Elastic constant C11, elastic constant C13 and shear modulus of crystals that contain silver

Listed here are 18 crystals that contain silver, each with its elastic constant C11, elastic constant C13 and shear modulus as calculated in MACE at the MACE-MPA-0 level.

<table>
<tr><th>crystal</th><th>structure</th><th>C11 (GPa)</th><th>C13 (GPa)</th><th>shear modulus (GPa)</th></tr>
<tr><td>Al5GaAg6O12</td><td>P-31m</td><td>262</td><td>67.65</td><td>67</td></tr>
<tr><td>CuAgBi2O4</td><td>P-6m2</td><td>105</td><td>68.26</td><td>19</td></tr>
<tr><td>AlAgPbTe4</td><td>I-4</td><td>24</td><td>17.73</td><td>7</td></tr>
<tr><td>Y3Zn2Ag</td><td>P4/mmm</td><td>91</td><td>44.27</td><td>32</td></tr>
<tr><td>NiCu2Ag</td><td>P4mm</td><td>194</td><td>113.85</td><td>45</td></tr>
<tr><td>TlAgSe2</td><td>P3m1</td><td>48</td><td>28.39</td><td>8</td></tr>
<tr><td>NaAgO</td><td>R3m</td><td>75</td><td>45.26</td><td>13</td></tr>
<tr><td>Ag2HgO2</td><td>I4/mmm</td><td>90</td><td>77.22</td><td>14</td></tr>
<tr><td>LiAgBrCl</td><td>P4/mmm</td><td>45</td><td>25.45</td><td>10</td></tr>
<tr><td>Sc2CuAgS4</td><td>I-4</td><td>64</td><td>57.16</td><td>10</td></tr>
<tr><td>KLi2Ta2Nb2AgO12</td><td>R3</td><td>140</td><td>36.99</td><td>33</td></tr>
<tr><td>Na5Ag3O4</td><td>I4/mmm</td><td>60</td><td>14.66</td><td>25</td></tr>
<tr><td>LaV2AgO6</td><td>P4/mmm</td><td>254</td><td>155.49</td><td>60</td></tr>
<tr><td>CuAg2Sn3</td><td>P6_3/mmc</td><td>64</td><td>37.59</td><td>11</td></tr>
<tr><td>Li3Ag3AsP</td><td>P3m1</td><td>93</td><td>26.04</td><td>18</td></tr>
<tr><td>La2AgIrSb2</td><td>R3m</td><td>119</td><td>52.99</td><td>24</td></tr>
<tr><td>BeAg2SnSe4</td><td>I-4</td><td>63</td><td>40.44</td><td>16</td></tr>
<tr><td>Mn2NiAg</td><td>P4/mmm</td><td>170</td><td>105.76</td><td>47</td></tr>
</table>

Crystals with a higher elastic constant C13 mostly have a higher elastic constant C11 as well, although the trend is not strict. One exception to this is Sc2CuAgS4, which has a higher elastic constant C13 than KLi2Ta2Nb2AgO12 (57.16 GPa against 36.99 GPa), yet its elastic constant C11 of 64 GPa is lower than the 140 GPa of KLi2Ta2Nb2AgO12. A similar elastic constant C13 does not guarantee a similar elastic constant C11, as Al5GaAg6O12 and CuAgBi2O4 show. Their elastic constant C13 values are 67.65 GPa and 68.26 GPa, but their elastic constant C11 values are 262 GPa and 105 GPa. Of all the crystals in the table, LaV2AgO6 has the highest elastic constant C13 at 155.49 GPa, while Na5Ag3O4 has the lowest at 14.66 GPa.

Calculations of this kind do not tell us whether all of these crystals can actually be made, and some of them exist only on paper.